## Computed elastic constant C33 and formation energy for a set of crystals that contain thorium

This entry collects elastic constant C33 and formation energy for 10 crystals that contain thorium. The values come from PBEsol calculations carried out in the unnamed plane-wave code.

```
crystal            C33 (GPa)  formation energy (eV/atom)
ThCo2H2 (P6/mmm)      224.95                       -0.31
ThRu2Sn2 (I4/mmm)     218.84                       -0.30
ThAl8Cu4 (I4/mmm)     178.05                       -0.29
ThSi2 (I4_1/amd)      170.48                       -0.68
ThCu2Ge2 (P4/nmm)     165.44                       -0.54
ThK2F6 (P-62m)        130.65                       -3.62
ThNCl (P4/nmm)        115.40                       -2.22
ThHg2 (P6_3/mmc)      104.97                       -0.39
ThInTe (P4/nmm)        91.45                       -0.81
Th2SbIO2 (P4mm)        88.08                       -2.49
```

The formation energy is highest for ThAl8Cu4, at -0.29 eV/atom, and lowest for ThK2F6, at -3.62 eV/atom. On the whole, the elastic constant C33 tends to be higher where the formation energy is higher.

ThInTe and ThK2F6 run against this trend. The formation energy of ThInTe is higher (-0.81 eV/atom versus -3.62 eV/atom), while its elastic constant C33 is lower (91.45 GPa versus 130.65 GPa). The same departure is seen for ThAl8Cu4 relative to ThCo2H2, where ThAl8Cu4 has the higher formation energy (-0.29 eV/atom against -0.31 eV/atom) and yet an elastic constant C33 that is lower (178.05 GPa versus 224.95 GPa).